Crystals that contain scandium: effective hole mass and band gap

Collected here are 9 crystals that contain scandium together with their effective hole mass and band gap, as calculated in VASP with MS2. All structures had been relaxed with r2SCAN before the properties were calculated with a different method. The mean atomic mass in the table is not a result of the calculations but follows directly from the formula.

| crystal | structure | hole mass (mₑ) | mean atomic mass (u) | band gap (eV) |
|---|---|---|---|---|
| ScSbO3 | R-3 | 2.067 | 42.9 | 2.778 |
| Sc5Al2N7 | C2/m | 0.408 | 26.9 | 0.710 |
| ScTaO4 | P2_1/c | 2.619 | 48.3 | 2.816 |
| YSc4N5 | I4/m | 0.363 | 33.9 | 0.326 |
| ScAlO3 | R3c | 1.089 | 24.0 | 5.187 |
| YScGaN3 | C2/m | 0.451 | 40.9 | 0.930 |
| YScBN3 | C2/m | 1.226 | 31.1 | 0.585 |
| Ca2ScNbO6 | P4/mmm | 1.371 | 31.4 | 1.504 |
| YScAlN3 | C2/m | 0.416 | 33.8 | 0.602 |

The effective hole mass and the band gap largely go together: a larger effective hole mass usually comes with a larger band gap. One exception is ScSbO3, which has a larger effective hole mass than ScAlO3 (2.067 mₑ against 1.089 mₑ) but a smaller band gap (2.778 eV against 5.187 eV). At 5.187 eV, the band gap of ScAlO3 is the largest in the table. At the other end stands YSc4N5, whose band gap of 0.326 eV is the smallest.